The table below lists the density, band gap and mean nearest-neighbour distance of 9 crystals of four elements, as calculated with AM05 in Quantum ESPRESSO 7.5. The mean atomic mass in the table is not a result of the calculations but follows from the formula.

| crystal | structure | mean atomic mass (u) | density (g/cm³) | band gap (eV) | mean nearest-neighbour distance (Å) |
|---|---|---|---|---|---|
| AlGaIn2Se6 | P-6m2 | 80.02 | 5.4 | 0.00 | 2.5722 |
| Ti3CrMo2N6 | P-6 | 39.29 | 6.6 | 0.00 | 1.9853 |
| TiWSi2Ge2 | F222 | 72.19 | 8.4 | 0.00 | 2.5379 |
| ZrSiCN | P4/mmm | 36.33 | 5.5 | 0.00 | 2.1587 |
| AlGaIn2S6 | P-6m2 | 51.87 | 4.2 | 0.30 | 2.4340 |
| SrCuSeF | P4/nmm | 62.28 | 5.8 | 1.28 | 2.4778 |
| AlGaIn2O6 | P-6m2 | 42.23 | 6.2 | 1.81 | 1.9671 |
| RbKCd2F6 | Fm-3m | 46.34 | 4.4 | 2.97 | 2.4028 |
| SiGeN2O | P2_1 | 28.95 | 3.7 | 3.77 | 1.7017 |

For most entries, a higher mean atomic mass is accompanied by a larger mean nearest-neighbour distance. An exception is found in AlGaIn2O6 and ZrSiCN: AlGaIn2O6 has the higher mean atomic mass of the two (42.23 u against 36.33 u), yet its mean nearest-neighbour distance is smaller than that of ZrSiCN (1.9671 Å against 2.1587 Å). The band gaps given here were calculated with AM05 and are therefore usually smaller than measured ones.